## Minimum direct gap, effective electron mass and effective hole mass in a set of crystals that contain selenium

The table below lists the minimum direct gap, effective electron mass and effective hole mass of 6 crystals that contain selenium, all calculated with LDA in SIESTA. The geometry of each crystal comes from an earlier relaxation with HSE06. These results say nothing about whether every crystal here can be made, and some of them exist only on paper.

```
crystal            minimum direct gap (eV)  electron mass (mₑ)  hole mass (mₑ)
AlGaCu2Se4 (I-4)                     0.595               0.084           0.240
Mg3Hg2Se5 (I-4m2)                    0.647               0.092           0.283
AlGaAg2Se4 (I-4)                     0.744               0.091           0.255
Zn2Cd2SeS3 (R3m)                     1.100               0.111           0.278
MgZnSe2 (R3m)                        1.577               0.124           0.332
Li2AlGaSe4 (I-4)                     2.485               0.240           0.487
```

No crystal in the table exceeds Li2AlGaSe4 in minimum direct gap, which reaches 2.485 eV there, and none falls below AlGaCu2Se4, at 0.595 eV. The effective electron mass and the minimum direct gap tend to move together. A larger effective electron mass usually comes with a larger minimum direct gap, but not in every case. The tendency does not always hold. For Mg3Hg2Se5 the effective electron mass is 0.092 mₑ, for AlGaAg2Se4 it is 0.091 mₑ. The minimum direct gap of Mg3Hg2Se5 is 0.647 eV, which is smaller than the 0.744 eV of AlGaAg2Se4.